Calculated surface energy and density of states near the Fermi level of films that contain titanium

Calculated values of surface energy and density of states near the Fermi level follow for 11 films that contain titanium. Method: r2SCAN. Program: unnamed code.

| crystal | crystal structure | film | surface energy (J/m²) | DOS within 0.2 eV of the Fermi level (states/eV per atom) |
|---|---|---|---|---|
| TiB2(10-11) | P6/mmm | 10.1 Å | 3.258 | 0.3 |
| TiTaNb2C4(110) | P4mm | 11.1 Å | 1.651 | 0.4 |
| TiNb2N3(010) | Cmcm | 22.9 Å | 2.224 | 0.4 |
| TiTaSi2Ge2(100) | C2 | 4.2 Å | 1.433 | 0.4 |
| TiPdSi2(010) | Pmc2_1 | 9.5 Å | 1.361 | 0.5 |
| Hf2TiCN2(010) | Imm2 | 4.5 Å | 1.775 | 0.5 |
| TiVSi2Ge2(110) | F222 | 4.1 Å | 1.263 | 0.5 |
| TiNbSi4(010) | Amm2 | 5.3 Å | 2.068 | 0.6 |
| TiWO4(010) | Cmmm | 3.4 Å | 1.210 | 0.6 |
| TiNbC(11-20) | P3m1 | 4.6 Å | 2.873 | 0.7 |
| TiAl3(100) | I4/mmm | 3.9 Å | 1.886 | 0.8 |

Knowing the surface energy of a crystal in this table says little about its density of states near the Fermi level. Mean surface energy: 1.531 J/m² for the 4 crystals that contain silicon, 2.125 J/m² for the rest. At the top of the range in surface energy stands TiB2(10-11), with 3.258 J/m². At the bottom stands TiWO4(010), with 1.210 J/m².